The table lists the band gap, elastic constant C13 and elastic constant C12 of 8 crystals that contain phosphorus, as calculated with WC in SIESTA. It should be kept in mind that WC usually gives band gaps below the measured values. It cannot be concluded from these calculations that all of the crystals can be made. Several exist only on paper.

\begin{tabular}{lrrr}
\hline
crystal & band gap (eV) & C13 (GPa) & C12 (GPa) \\
\hline
AlInSbP (P-4m2) & 0.2 & 46.0 & 27.19 \\
In3SbP2 (I-4m2) & 0.0 & 45.2 & 29.94 \\
ZnAlPSe (R3m) & 2.1 & 40.2 & 48.48 \\
SrGaCuP2 (I-4m2) & 0.0 & 39.4 & 27.55 \\
In4Sb3P (P-4m2) & 0.0 & 37.0 & 23.91 \\
InP (wurtzite) & 0.6 & 35.6 & 47.58 \\
Ga2AsP (P3m1) & 0.9 & 33.3 & 47.64 \\
SrCaPI (P4/mmm) & 0.0 & 10.8 & 35.46 \\
\hline
\end{tabular}

A similar elastic constant C12 does not imply a similar band gap: ZnAlPSe and InP have 48.48 GPa and 47.58 GPa but 2.1 eV and 0.6 eV. The band gap mostly increases along with the elastic constant C12. SrCaPI does not follow this tendency. Compared with AlInSbP, it has the higher elastic constant C12 (35.46 GPa against 27.19 GPa), but the smaller band gap (0.0 eV against 0.2 eV). The 3 crystals that contain antimony have a mean band gap of 0.1 eV, the others one of 0.7 eV.